# Exercise: ionisation energy, electron affinity and band gap across films with (0001) faces

Here 9 films with (0001) faces are compared by their ionisation energy, electron affinity and band gap, each value calculated with PBE0@PBE as implemented in GPAW. Structural relaxation was not part of these runs: it had been done before with PBEsol.

| crystal | crystal structure | film | ionisation energy (eV) | electron affinity (eV) | band gap (eV) |
|---|---|---|---|---|---|
| SiO2(0001) | P3_121 | 7.3 Å | 10.3 | 3.97 | 6.30 |
| Ga2O3(0001) | R-3c | 6.7 Å | 8.9 | 3.25 | 5.69 |
| Y2O3(0001) | R-3c | 10.0 Å | 5.2 | 0.68 | 4.52 |
| SnO2(0001) | P3_121 | 10.4 Å | 9.1 | 5.01 | 4.07 |
| GaInO3(0001) | R-3 | 18.8 Å | 7.9 | 3.85 | 4.03 |
| In2O3(0001) | R-3c | 7.3 Å | 8.3 | 4.57 | 3.73 |
| Rh2O3(0001) | R-3c | 9.2 Å | 6.4 | 4.04 | 2.39 |
| Ba3GaN3(0001) | P6_3/m | 5.7 Å | 3.8 | 1.40 | 2.35 |
| CaMg2Bi2(0001) | P-3m1 | 22.8 Å | 4.4 | 2.57 | 1.79 |

At the top of the range stands SiO2(0001), with an ionisation energy of 10.3 eV. At the bottom stands Ba3GaN3(0001), with 3.8 eV. Next, set band gap against ionisation energy. On the whole, the crystals with a larger band gap are those with a higher ionisation energy. Against the tendency, Y2O3(0001) combines a larger band gap than In2O3(0001) (4.52 eV against 3.73 eV) with an ionisation energy that is lower (5.2 eV against 8.3 eV).